Crystals of space group P6/mmm that contain ruthenium: density, formation energy and lattice parameter a

For 17 crystals of space group P6/mmm that contain ruthenium, MACE calculations at the MACE-MPA-0 level give the density, formation energy and lattice parameter a shown below. Mean atomic mass comes from the formula, not from the calculations.

\begin{tabular}{lrrrr}
\hline
crystal & density (g/cm³) & formation energy (eV/atom) & mean atomic mass (u) & a (Å) \\
\hline
SrEuAl6Ru4 & 6.1 & -0.414 & 67.1 & 5.7410 \\
EuYAl6Ru4 & 6.4 & -0.518 & 67.3 & 5.5509 \\
LaEuAl6Ru4 & 6.6 & -0.494 & 71.4 & 5.6446 \\
YAl2Ru3 & 7.3 & -0.412 & 74.3 & 5.4326 \\
YRu3Si2 & 7.6 & -0.667 & 74.7 & 5.6440 \\
ZrRu6Si6 & 7.7 & -0.430 & 66.6 & 5.3425 \\
LaRu3Si2 & 8.1 & -0.664 & 83.0 & 5.8342 \\
NdRu3Si2 & 8.3 & -0.645 & 83.9 & 5.7774 \\
LaRu2 & 8.4 & 0.002 & 113.7 & 4.2131 \\
GaRu3Ge2 & 8.5 & -0.072 & 86.4 & 5.4461 \\
SmRu3Si2 & 8.5 & -0.663 & 85.0 & 5.7076 \\
LaYRu6B4 & 8.9 & -0.429 & 73.1 & 5.5988 \\
CoRuSn2 & 8.9 & -0.008 & 99.4 & 5.4181 \\
LaRu3As2 & 9.2 & -0.484 & 98.7 & 5.7306 \\
LaDyRu6B4 & 9.6 & -0.439 & 79.3 & 5.6036 \\
GaRu2 & 10.4 & 0.168 & 90.6 & 4.2586 \\
LuRu5 & 11.3 & 0.131 & 113.4 & 5.1820 \\
\hline
\end{tabular}

A higher formation energy tends to go with a smaller lattice parameter a. SrEuAl6Ru4 and EuYAl6Ru4 break the pattern. The formation energy of SrEuAl6Ru4 is higher (-0.414 eV/atom against -0.518 eV/atom), but its lattice parameter a is larger (5.7410 Å against 5.5509 Å). A further exception is NdRu3Si2 against YRu3Si2: its formation energy is higher (-0.645 eV/atom against -0.667 eV/atom), but its lattice parameter a is larger (5.7774 Å against 5.6440 Å). Of all entries, LaRu3Si2 has the largest lattice parameter a (5.8342 Å) and LaRu2 the smallest (4.2131 Å).